Minimum direct gap and electron affinity of films with (001) faces

We begin with a table of 14 films with (001) faces and their minimum direct gap and electron affinity. The values come from calculations with HSEsol, carried out in VASP 6.6.1. The crystal structures were relaxed beforehand with PBEsol, a different method from the one used for these values.

| crystal | crystal structure | film | minimum direct gap (eV) | electron affinity (eV) |
|---|---|---|---|---|
| SnSO(001) | P2_13 | 5.7 Å | 1.415 | 5.37 |
| Sr3Cd2S5(001) | – | 15 Å, Cd at the surface | 1.889 | 5.34 |
| RhAsTe(001) | P2_13 | 12.3 Å | 0.590 | 4.64 |
| SrInP(001) | – | 9 Å, In at the surface | 1.137 | 4.46 |
| TiGe2O6(001) | C2 | 11.6 Å | 5.344 | 4.34 |
| TaInO4(001) | P2/c | 5.2 Å | 4.405 | 3.73 |
| TiO2(001) | P4_2/mnm | 5.9 Å | 4.223 | 3.71 |
| PbTe(001) | rock salt | 6.4 Å | 1.626 | 3.20 |
| SiGe(001) | Pmma | 5.5 Å, H-capped | 2.659 | 3.08 |
| Sr2TiO4(001) | I4/mmm | 18.8 Å | 3.615 | 1.63 |
| PbF2(001) | P2_12_12_1 | 4.0 Å | 6.469 | 1.32 |
| BeO(001) | P4_2/mnm | 12.1 Å | 7.045 | 1.26 |
| LiCl(001) | rock salt | 7.6 Å | 7.096 | 1.01 |
| BaH2(001) | Pnma | 15.5 Å | 3.443 | 0.88 |

The electron affinity ranges from 0.88 eV for BaH2(001) to 5.37 eV for SnSO(001). Crystals with a larger electron affinity tend to have a smaller minimum direct gap. The tendency is not without exceptions. Compare TiGe2O6(001) with SiGe(001): the electron affinity of TiGe2O6(001), 4.34 eV, is larger than the 3.08 eV of SiGe(001), and yet the minimum direct gap of TiGe2O6(001), 5.344 eV, is larger than that of SiGe(001), 2.659 eV.